# Calculated substitution energy and maximum gap near the Fermi level of zinc-doped crystals that contain tellurium

Calculations with r2SCAN, carried out in the unnamed plane-wave code, give the substitution energy and maximum gap near the Fermi level of the 11 zinc-doped crystals that contain tellurium listed below.

| crystal | crystal structure | defect | substitution energy (eV) | max. gap near the Fermi level (eV) |
|---|---|---|---|---|
| Ga2Ag2TeSe3 | Fmm2 | Zn-doped, cell of 32 atoms | 0.15 | 0.214 |
| InCuTe2 | I-42d | Zn-doped, cell of 32 atoms | 0.26 | 0.345 |
| Cu2HgSiTe4 | I-42m | Zn-doped, cell of 40 atoms | -0.61 | 0.353 |
| GeTe | R3m | Zn-doped, cell of 32 atoms | -0.43 | 0.650 |
| Cd2TeSe | P3m1 | Zn-doped, cell of 32 atoms | -0.08 | 0.720 |
| GaCuTe2 | I-42d | Zn-doped, cell of 32 atoms | 0.03 | 0.778 |
| MgCd5Te6 | P3m1 | Zn-doped, cell of 36 atoms | 0.08 | 1.408 |
| Mg3TeS2 | P3m1 | Zn-doped, cell of 24 atoms | 0.92 | 1.948 |
| SrTe | rock salt | Zn-doped, cell of 32 atoms | 4.20 | 2.026 |
| Mg2AlAgTe4 | I-42m | Zn-doped, cell of 40 atoms | 1.26 | 2.258 |
| GaBiTeO6 | P312 | Zn-doped, cell of 54 atoms | 2.81 | 2.776 |

On the whole, a larger maximum gap near the Fermi level goes with a higher substitution energy in this table. Against this trend, Zn-doped GeTe has a larger maximum gap near the Fermi level than Zn-doped Ga2Ag2TeSe3 (0.650 eV and 0.214 eV), but a substitution energy that is lower, -0.43 eV as opposed to 0.15 eV. With 4.20 eV, Zn-doped SrTe shows the highest substitution energy of the set, whereas Zn-doped Cu2HgSiTe4, at -0.61 eV, shows the lowest substitution energy. All defects considered here are neutral. Their energies refer to atoms exchanged with the pure elements.